## Calculated static permittivity and elastic constant C13 for crystals of space group R3m

Here are 14 crystals of space group R3m. The static permittivity and elastic constant C13 in each row come from PBE calculations run in the unnamed plane-wave code.

| crystal | static relative permittivity | C13 (GPa) |
|---|---|---|
| Sc3AlInN5 | 43.22 | 89.7 |
| BaCaNCl | 20.11 | 25.7 |
| SiGe4SnN8 | 17.67 | 79.8 |
| ZnPbSeS | 16.03 | 22.9 |
| SrCaNCl | 15.36 | 25.2 |
| ZnPb3Se3S | 14.48 | 20.6 |
| Al5As2P3 | 10.84 | 38.2 |
| Al5AsP4 | 10.61 | 40.2 |
| SiC | 10.55 | 52.1 |
| Be3CdTe2S2 | 9.75 | 32.2 |
| MgZn2Cd2S5 | 9.28 | 38.3 |
| MgZn4S5 | 8.87 | 38.5 |
| MgBe3Te2S2 | 8.80 | 30.8 |
| ZnBe3Se3S | 8.50 | 36.0 |

In this table the static permittivity and the elastic constant C13 show no clear relation.